### Density of states near the Fermi level and work function computed for films that contain carbon

For 9 films that contain carbon, density of states near the Fermi level and work function were calculated with AM05 using SIESTA. The results are given below. Atomic positions and cell parameters were taken from a preceding PBE relaxation.

```
crystal          crystal structure    film  DOS within 0.2 eV of the Fermi level (states/eV per atom)  work function (eV)
Ba2ScAsC(11-20)              P-6m2   4.2 Å                                                       0.70               0.813
Ti2CN(10-10)                 P-3m1  10.4 Å                                                       0.56               2.397
Zr2CN(110)                  P4/mmm   4.7 Å                                                       0.30               2.472
Ta2Nb4C3(110)                 C2/m   9.2 Å                                                       0.57               2.813
Ti2SiC(100)                 P2_1/m   9.3 Å                                                       0.76               3.244
NbSiC2(11-20)                  R3m   9.6 Å                                                       0.33               3.751
ZrTa2C3(001)                  Immm   9.6 Å                                                       0.34               4.088
CrTeC(100)                  Pmn2_1   8.5 Å                                                       0.39               4.216
Co2SeC(100)                 Pmn2_1   7.0 Å                                                       0.61               5.128
```

In this set of crystals, density of states near the Fermi level shows no clear dependence on work function. Density of states near the Fermi level ranges from 0.30 states/eV per atom for Zr2CN(110) to 0.76 states/eV per atom for Ti2SiC(100).